## Computed mean nearest-neighbour distance and surface energy for a set of films with (010) faces

Below are 12 films with (010) faces. For each one, UPET calculations at the PET-OMat-S level give the mean nearest-neighbour distance and surface energy shown.

\begin{tabular}{lrrrr}
\hline
crystal & crystal structure & film & mean nearest-neighbour distance (Å) & surface energy (J/m²) \\
\hline
CsRbLu2Se4(010) & C2/m & 6.3 Å & 2.9347 & 0.48 \\
Cd2SeS(010) & Pmc2\_1 & 21.9 Å & 2.5928 & 0.26 \\
W3Mo2(010) & Fmmm & 4.5 Å & 2.5864 & 2.88 \\
Ti3CoPd2Ge3(010) & Amm2 & 11.5 Å & 2.5025 & 1.79 \\
Al4Cu5Ir(010) & C2/m & 8.0 Å & 2.4659 & 1.36 \\
CoPdAs(010) & Pnma & 5.5 Å & 2.3783 & 1.29 \\
Al2GaP3(010) & Imm2 & 17.4 Å & 2.3671 & 0.92 \\
Al2GaInP4(010) & Cm & 3.9 Å & 2.3376 & 0.60 \\
ZrHf4C2N3(010) & Imm2 & 6.9 Å & 2.2498 & 1.37 \\
Nb2WCN2(010) & Amm2 & 4.4 Å & 2.1226 & 2.74 \\
Ti5CN4(010) & Immm & 6.4 Å & 2.0812 & 1.17 \\
Si3GeC2(010) & Cc & 5.1 Å & 1.9468 & 1.25 \\
\hline
\end{tabular}

The surface energy ranges from 0.26 J/m² for Cd2SeS(010) up to 2.88 J/m² for W3Mo2(010). The surface energy and the mean nearest-neighbour distance show no clear relation in this table.